The table below lists density, Poisson's ratio and transverse speed of sound for 16 crystals of space group Pmm2. All values are calculated, using MACE-MPA-0 in MACE.

```
crystal	density (g/cm³)	Poisson's ratio	transverse speed of sound (km/s)
NaLaTi2O6	4.898	0.2852	3.8
Al3B3AsP5	2.933	0.2805	3.7
TaWCN	15.353	0.3264	3.0
AlCuRu2	8.951	0.3374	2.9
ScTaAlGa	7.751	0.2769	2.9
CrFeNiPt	11.675	0.2801	2.7
Ni12Sn3Sb	9.511	0.3527	2.4
Ni3Cu3Sn2	9.224	0.3400	2.3
NiPdSiGe	7.970	0.3485	2.2
SiGeSnPb2C3	7.461	0.3266	2.1
MnCd3S4	4.294	0.3701	1.9
InCuAg2	9.238	0.3768	1.5
CsRb5Au2Ge8	4.609	0.2858	1.4
In3Ag3Sb2	7.122	0.3935	1.1
Mg2CdPb	6.278	0.3988	1.1
In2CuAg	8.213	0.4032	1.0
```

In2CuAg has the highest Poisson's ratio, at 0.4032. ScTaAlGa has the lowest, at 0.2769. There is a rough inverse trend. A higher Poisson's ratio mostly comes with a lower transverse speed of sound. The trend breaks for Ni12Sn3Sb and CsRb5Au2Ge8. Their Poisson's ratios are 0.3527 and 0.2858, their transverse speeds of sound 2.4 km/s and 1.4 km/s. So Ni12Sn3Sb has the higher Poisson's ratio but a higher transverse speed of sound. Likewise for NaLaTi2O6 and ScTaAlGa. For NaLaTi2O6 the Poisson's ratio is 0.2852, for ScTaAlGa it is 0.2769. So NaLaTi2O6 has the higher Poisson's ratio. But the transverse speed of sound of NaLaTi2O6 (3.8 km/s) is higher than that of ScTaAlGa (2.9 km/s). Of these crystals, 3 contain indium. Their mean Poisson's ratio is 0.3912, against 0.3238 for the rest. NaLaTi2O6 and CsRb5Au2Ge8 are close in Poisson's ratio (0.2852, 0.2858) but not in transverse speed of sound (3.8 km/s, 1.4 km/s).